Calculated values of elastic constant C44, elastic constant C12 and density, crystals that contain beryllium

Below are the elastic constant C44, elastic constant C12 and density of 6 crystals that contain beryllium. All values come from SevenNet-l3i5+D3(BJ) calculations run in SevenNet 0.13.0.

```
crystal             C44 (GPa)  C12 (GPa)  density (g/cm³)
Be3Cd3Se5S (P3m1)         5.4         41              5.0
BeCd3Te2Se2 (P3m1)       11.0         40              5.5
Be2InN2Cl (P-6m2)        34.3        139              5.0
YBe2N2Cl (P-6m2)         36.7        132              4.1
ScBe2N2Cl (P-6m2)        47.5        120              3.5
BeSe (zinc blende)       55.3         67              4.4
```

The density mostly decreases as the elastic constant C44 increases, with some exceptions. BeCd3Te2Se2 is an exception to this: its elastic constant C44 is higher than that of Be3Cd3Se5S (11.0 GPa against 5.4 GPa), yet its density is higher (5.5 g/cm³ against 5.0 g/cm³).